### Calculated effective hole mass and maximum zone-centre phonon frequency without LO shift of crystals that contain hafnium

The table below lists the effective hole mass and maximum zone-centre phonon frequency without LO shift of 9 crystals that contain hafnium, which we calculate with r2SCAN+rVV10 in the unnamed code.

| crystal | structure | hole mass (mₑ) | max. phonon at Γ, no LO shift (cm⁻¹) |
|---|---|---|---|
| MgHfAl2O6 | P4/mmm | 1.76 | 895.99 |
| SrHfAl2O6 | P4/mmm | 1.74 | 870.63 |
| HfAl2PbO6 | P4/mmm | 0.47 | 867.53 |
| Sr2HfGeO6 | Fm-3m | 1.18 | 860.83 |
| CaHfAl2O6 | P4/mmm | 0.82 | 858.29 |
| HfTiPb2O6 | P4mm | 0.54 | 789.23 |
| La2HfPbO6 | R-3 | 0.90 | 668.32 |
| HfSeS | P-3m1 | 0.28 | 324.15 |
| Zr2Hf3Se10 | P-3m1 | 0.32 | 268.03 |

The effective hole mass is largest for MgHfAl2O6, at 1.76 mₑ, and smallest for HfSeS, at 0.28 mₑ. The table shows a general tendency for the maximum zone-centre phonon frequency without LO shift to increase along with the effective hole mass, although not in every case. The tendency does not hold for La2HfPbO6 and HfAl2PbO6. With 0.90 mₑ against 0.47 mₑ, La2HfPbO6 has the larger effective hole mass, yet its maximum zone-centre phonon frequency without LO shift is lower: 668.32 cm⁻¹ against 867.53 cm⁻¹. The 4 crystals that contain aluminium have a mean effective hole mass of 1.20 mₑ, the others a mean of 0.64 mₑ. In the series MgHfAl2O6 1.76 mₑ, CaHfAl2O6 0.82 mₑ, SrHfAl2O6 1.74 mₑ, in which a single element descends its group, the effective hole mass changes direction along the way.